### Results for crystals that contain cerium: shear modulus and density

This page gives calculated shear modulus and density for 6 crystals that contain cerium. The calculations were done in VASP at the PBE level.

| crystal | structure | shear modulus (GPa) | density (g/cm³) |
|---|---|---|---|
| CeO2 | rutile | 45 | 5.946 |
| CeZr3O8 | Pm-3m | 92 | 6.379 |
| BaCeO2F2 | R3m | 28 | 5.680 |
| CeCuGeH | P-3m1 | 61 | 7.341 |
| CeB6 | Pm-3m | 119 | 4.879 |
| CeO2 | I4_1/amd | 22 | 5.227 |

For these crystals, knowing the shear modulus tells you little about the density.